Calculated density and volume per atom for crystals of space group R3m that contain tin

For this part of the report, 9 crystals of space group R3m that contain tin were calculated with vdW-DF-C09 in SIESTA, and their density and volume per atom are given in the table. The mean atomic mass followed from the formula and was therefore not one of the calculated results.

\begin{tabular}{lrrr}
\hline
crystal & density (g/cm³) & volume per atom (Å³) & mean atomic mass (u) \\
\hline
MgSnS3 & 3.82 & 20.8 & 48 \\
Si3Ge4Sn3 & 4.69 & 25.9 & 73 \\
SiGeSn2 & 4.92 & 28.5 & 85 \\
NiSnS3 & 5.04 & 18.0 & 55 \\
SiSn3 & 5.05 & 31.6 & 96 \\
Ge4Sn7C3 & 5.83 & 23.6 & 83 \\
SiGe4SnN8 & 6.18 & 10.5 & 39 \\
ZnSnO3 & 6.37 & 12.1 & 46 \\
SnPb4TeSe4 & 7.77 & 29.7 & 139 \\
\hline
\end{tabular}

At the top end, the volume per atom of SiSn3 was 31.6 Å³. At the bottom end was SiGe4SnN8, with a volume per atom of 10.5 Å³. When the crystals were compared, those with a higher mean atomic mass mostly also had a larger volume per atom. This did not hold for NiSnS3 and MgSnS3. The mean atomic mass of NiSnS3 was higher, 55 u against 48 u, yet its volume per atom was smaller, 18.0 Å³ against 20.8 Å³.